# The shear modulus, density and bulk modulus of crystals of two elements, as calculated

The table lists shear modulus, density and bulk modulus for 7 crystals of two elements. I calculated every value with PET-OMAD-S, running UPET.

```
crystal,structure,shear modulus (GPa),density (g/cm³),bulk modulus (GPa)
Li3Ag,Cu3Au type,10.8,3.27,24.9
PtSi,CsCl type,15.8,13.03,190.1
GaP,rock salt,30.8,5.08,83.7
In2Cd,antifluorite,4.8,7.13,39.0
BaMg2,P6_3/mmc,10.3,3.17,20.6
ScAu,CsCl type,39.2,10.65,108.3
Sr2Ca,C2/c,7.0,2.49,13.4
```

On the whole, the bulk modulus rises with the density in this table. In2Cd and GaP go the other way. The density is 7.13 g/cm³ for In2Cd and 5.08 g/cm³ for GaP, so higher for In2Cd, but the bulk modulus of In2Cd is lower, 39.0 GPa against 83.7 GPa. Of all the crystals here, PtSi has the highest bulk modulus (190.1 GPa) and Sr2Ca the lowest (13.4 GPa).